Below are 17 crystals of space group I-4m2. The density and mean nearest-neighbour distance shown for them are MACE-MPA-0+D3(BJ) results from MACE 0.3.16.

| crystal | density (g/cm³) | mean nearest-neighbour distance (Å) |
|---|---|---|
| RbAlH4 | 2.0 | 1.83 |
| RbGaH4 | 2.7 | 1.82 |
| Al3AsP2 | 2.9 | 2.38 |
| B3AsP2 | 3.9 | 1.97 |
| YNbO4 | 4.5 | 2.04 |
| Ga3AsP2 | 4.5 | 2.38 |
| AlGa2As3 | 4.7 | 2.45 |
| YSc2AlN4 | 4.8 | 2.17 |
| ScNbGe2O8 | 5.0 | 1.81 |
| In3AsP2 | 5.0 | 2.58 |
| In2BAs2P | 5.2 | 2.38 |
| Zn4CdSe5 | 5.3 | 2.48 |
| BaCaCu4O4 | 5.5 | 1.96 |
| Al2Ga5InN8 | 5.6 | 1.92 |
| ZrHfSiGeO8 | 6.0 | 1.77 |
| BaCu4PbO4 | 7.0 | 1.98 |
| Hf2GeSnO8 | 7.5 | 1.90 |

The density and the mean nearest-neighbour distance do not track each other here. Knowing one tells you little about the other. In3AsP2 has the largest mean nearest-neighbour distance here, 2.58 Å. ZrHfSiGeO8 has the smallest, 1.77 Å.

We should keep in mind that not all of these crystals may be makeable. Calculations of this kind cannot show that. Some exist only on paper.